Computed ionisation energy and minimum direct gap of selected films with (100) faces that contain fluorine

This table covers 14 films with (100) faces that contain fluorine. For each of them it gives the ionisation energy and minimum direct gap. The values come from PBEsol calculations run in Quantum ESPRESSO 7.5.

\begin{tabular}{lrrrr}
\hline
crystal & crystal structure & film & ionisation energy (eV) & minimum direct gap (eV) \\
\hline
Al4N3F3(100) & C2 & 12.2 Å & 4.824 & 1.67 \\
Cd2HgF6(100) & Immm & 5.8 Å & 7.142 & 1.96 \\
BaCdAsF(100) & P4/nmm & 6.6 Å & 3.560 & 0.77 \\
CsHF2(100) & I4/mcm & 9.2 Å & 7.477 & 6.35 \\
PbClF(100) & P4/nmm & 10.2 Å & 6.368 & 3.53 \\
SrBrF(100) & P4/nmm & 4.2 Å & 7.064 & 4.82 \\
KHF2(100) & I4/mcm & 11.2 Å & 8.312 & 6.90 \\
CsScF4(100) & I-4m2 & 4.1 Å & 7.805 & 6.15 \\
SrCdSbF(100) & P4/nmm & 6.6 Å & 3.144 & 0.18 \\
SrZnNF(100) & P4/nmm & 5.5 Å & 3.554 & 0.83 \\
ZnCdF4(100) & Cmmm & 13.9 Å & 8.376 & 2.47 \\
Mg3Br4F2(100) & I4/mmm & 7.7 Å & 7.365 & 3.91 \\
Cs2IF(100) & P4/mbm & 17.4 Å & 3.317 & 2.57 \\
NaMgF3(100) & Pnma & 5.5 Å & 7.795 & 5.87 \\
\hline
\end{tabular}

The table shows a tendency. A higher ionisation energy usually comes with a larger minimum direct gap. Compare ZnCdF4(100) with CsHF2(100). ZnCdF4(100) has the higher ionisation energy of the two, 8.376 eV against 7.477 eV. Its minimum direct gap is still smaller, 2.47 eV against 6.35 eV. This pair is an exception.

Al4N3F3(100) and Cs2IF(100) likewise contradict the tendency. Of the two, Al4N3F3(100) has the higher ionisation energy (4.824 eV versus 3.317 eV). The minimum direct gap of Al4N3F3(100) (1.67 eV) is still smaller than that of Cs2IF(100) (2.57 eV). Cd2HgF6(100) and SrBrF(100) are close in ionisation energy, with 7.142 eV and 7.064 eV. They are far apart in minimum direct gap, with 1.96 eV and 4.82 eV. Split the table into the 4 crystals that contain cadmium and the others. The mean minimum direct gap is 1.34 eV in the first group. It is 4.26 eV in the second.